## Computed volume per atom and transverse speed of sound, crystals of space group R3m that contain nitrogen

This table holds the volume per atom and transverse speed of sound of 17 crystals of space group R3m that contain nitrogen, calculated with MACE-MPA-0 in MACE 0.3.16.

```json
[
  {"crystal": "YSc3AlN5", "volume per atom (Å³)": 11.54, "transverse speed of sound (km/s)": 5.34},
  {"crystal": "MgGeN2", "volume per atom (Å³)": 12.51, "transverse speed of sound (km/s)": 3.93},
  {"crystal": "ScAlGa2N4", "volume per atom (Å³)": 9.83, "transverse speed of sound (km/s)": 4.54},
  {"crystal": "Sc3AlGaN5", "volume per atom (Å³)": 10.52, "transverse speed of sound (km/s)": 5.08},
  {"crystal": "Y2Sc2AlN5", "volume per atom (Å³)": 12.19, "transverse speed of sound (km/s)": 4.87},
  {"crystal": "ZrHf4C4N", "volume per atom (Å³)": 12.48, "transverse speed of sound (km/s)": 4.10},
  {"crystal": "Sc2GaIn2N5", "volume per atom (Å³)": 11.76, "transverse speed of sound (km/s)": 3.81},
  {"crystal": "In5P4N", "volume per atom (Å³)": 24.40, "transverse speed of sound (km/s)": 2.42},
  {"crystal": "Y2ScGaN4", "volume per atom (Å³)": 12.64, "transverse speed of sound (km/s)": 3.77},
  {"crystal": "Zr2Hf3CN4", "volume per atom (Å³)": 12.02, "transverse speed of sound (km/s)": 3.72},
  {"crystal": "Al2Ga3As2N3", "volume per atom (Å³)": 15.39, "transverse speed of sound (km/s)": 2.52},
  {"crystal": "CuSeCN", "volume per atom (Å³)": 19.82, "transverse speed of sound (km/s)": 1.65},
  {"crystal": "LuSc3AlN5", "volume per atom (Å³)": 11.27, "transverse speed of sound (km/s)": 4.92},
  {"crystal": "Al3InSb3N", "volume per atom (Å³)": 24.76, "transverse speed of sound (km/s)": 1.87},
  {"crystal": "Ti2Nb2VN5", "volume per atom (Å³)": 9.90, "transverse speed of sound (km/s)": 4.34},
  {"crystal": "MgSnN2", "volume per atom (Å³)": 14.62, "transverse speed of sound (km/s)": 3.41},
  {"crystal": "ZrTi2NbN4", "volume per atom (Å³)": 10.57, "transverse speed of sound (km/s)": 4.39}
]
```

Sorting by transverse speed of sound roughly reverses the order by volume per atom, since higher transverse speeds of sound tend to come with smaller volumes per atom. One pair that does not fit is YSc3AlN5 (transverse speed of sound 5.34 km/s, volume per atom 11.54 Å³) and ScAlGa2N4 (transverse speed of sound 4.54 km/s, volume per atom 9.83 Å³). The transverse speed of sound of YSc3AlN5 is higher, and still its volume per atom is larger. Mean volume per atom: 20.31 Å³ for the 3 crystals that contain indium, 12.52 Å³ for the others.